### Films that contain silver: electron affinity, minimum direct gap and ionisation energy

The 6 films that contain silver in the following table were each treated with PBE+D3(BJ) in CP2K 2026.2, and the table shows the calculated electron affinity, minimum direct gap and ionisation energy. Each crystal structure was first relaxed with PBEsol, and the calculations were then performed on the relaxed structures.

```
crystal	crystal structure	film	electron affinity (eV)	minimum direct gap (eV)	ionisation energy (eV)
LiAgF4(001)	P2_1/c	4.0 Å	6.768	1.68	8.45
Ag2O(111)	Pn-3m	13.6 Å	4.675	0.26	4.94
CuAgBr2(11-20)	R3m	6.1 Å	4.022	1.43	5.46
AgBi2S3Br(010)	P2_1/m	4.0 Å	4.018	1.50	5.48
LiAgTe(110)	half-Heusler	4.6 Å	2.940	1.48	4.42
KAgTe(100)	P4/nmm	7.1 Å	2.472	0.91	3.38
```

The ionisation energy and the minimum direct gap broadly move together. A crystal with a higher ionisation energy will usually have a larger minimum direct gap, though not always. Compare Ag2O(111) with LiAgTe(110): Ag2O(111) has the higher ionisation energy (4.94 eV against 4.42 eV) but the smaller minimum direct gap (0.26 eV against 1.48 eV).